The values of gap between filled and empty levels, maximum shift of a host atom and defect formation energy shown here for 6 point defects in crystals that contain boron come from PBEsol calculations carried out in VASP 6.6.1.

```
crystal    crystal structure                                            defect  gap between filled and empty levels (eV)  max. shift of a host atom (Å)  defect formation energy (eV)
BSb              zinc blende                 Cu interstitial, cell of 33 atoms                                     0.000                           0.08                          2.54
AlB2Sb2As               P3m1               Sb-on-As antisite, cell of 24 atoms                                     0.255                           0.15                          1.37
GaBO3                   R-3c                       O vacancy, cell of 39 atoms                                     3.038                           0.42                          6.00
AlInBN3                   Cm  B-on-Al antisite (site 2 of 2), cell of 36 atoms                                     0.759                           0.29                          1.23
AlBN2                  P-4m2                       B vacancy, cell of 63 atoms                                     0.094                           0.42                          6.92
Al4BSbAs4               Imm2                  F interstitial, cell of 31 atoms                                     0.020                           1.09                         -3.13
```

Of all the entries, the O vacancy in GaBO3 comes out with the largest gap between filled and empty levels (3.038 eV) and the Cu interstitial in BSb with the smallest gap between filled and empty levels (0.000 eV). Set against each other, the maximum shift of a host atom and the gap between filled and empty levels of these crystals show no clear connection.

All defects are taken as neutral, with energies referred to the pure elements for any atoms added or removed.